The table below lists the maximum zone-centre phonon frequency without LO shift and elastic constant C12 of 12 crystals that contain indium, as calculated with PET-MAD-S 1.6 in UPET 0.3.1. Unlike the other quantities, the mean atomic mass is not calculated but derived from the chemical formula.

<table>
<tr><th>crystal</th><th>structure</th><th>max. phonon at Γ, no LO shift (cm⁻¹)</th><th>C12 (GPa)</th><th>mean atomic mass (u)</th></tr>
<tr><td>AlInP2</td><td>R3m</td><td>413.4</td><td>47.6</td><td>50.94</td></tr>
<tr><td>AlGa4InAs6</td><td>P3m1</td><td>372.6</td><td>41.8</td><td>72.52</td></tr>
<tr><td>In6PN5</td><td>P3m1</td><td>576.2</td><td>92.8</td><td>65.83</td></tr>
<tr><td>YSc2InN4</td><td>I-4m2</td><td>512.8</td><td>102.0</td><td>43.71</td></tr>
<tr><td>ScInN2</td><td>P4/nmm</td><td>594.4</td><td>69.6</td><td>46.95</td></tr>
<tr><td>In5TlBi6</td><td>P-4m2</td><td>122.1</td><td>42.4</td><td>169.36</td></tr>
<tr><td>Lu6InAu</td><td>Pm-3</td><td>169.7</td><td>42.2</td><td>170.20</td></tr>
<tr><td>AlGa3In4N8</td><td>P-4</td><td>695.0</td><td>131.9</td><td>50.47</td></tr>
<tr><td>Sr2InCdHg4</td><td>R-3m</td><td>125.1</td><td>34.3</td><td>150.60</td></tr>
<tr><td>Al3In3Sb5As</td><td>P3m1</td><td>326.3</td><td>31.8</td><td>92.43</td></tr>
<tr><td>Y2GaInN4</td><td>P4/mmm</td><td>696.7</td><td>78.0</td><td>52.30</td></tr>
<tr><td>AlGa3In2P6</td><td>P3m1</td><td>452.0</td><td>51.1</td><td>54.30</td></tr>
</table>

The elastic constant C12 is highest for AlGa3In4N8, at 131.9 GPa, and lowest for Al3In3Sb5As, at 31.8 GPa. The elastic constant C12 and the maximum zone-centre phonon frequency without LO shift rise together in most cases, though not in every pair of crystals. In5TlBi6 departs from this trend. Its elastic constant C12 is higher than that of Al3In3Sb5As (42.4 GPa against 31.8 GPa), yet its maximum zone-centre phonon frequency without LO shift is lower (122.1 cm⁻¹ against 326.3 cm⁻¹). With an elastic constant C12 of 41.8 GPa, AlGa4InAs6 closely matches In5TlBi6 (42.4 GPa), but the maximum zone-centre phonon frequency without LO shift of AlGa4InAs6, 372.6 cm⁻¹, is clearly distinct from the 122.1 cm⁻¹ of In5TlBi6. The mean elastic constant C12 is 94.9 GPa among the 5 crystals that contain nitrogen and 41.6 GPa among those that do not.

It should be borne in mind that such calculations cannot show whether every one of these crystals can be synthesised. Some are known only on paper.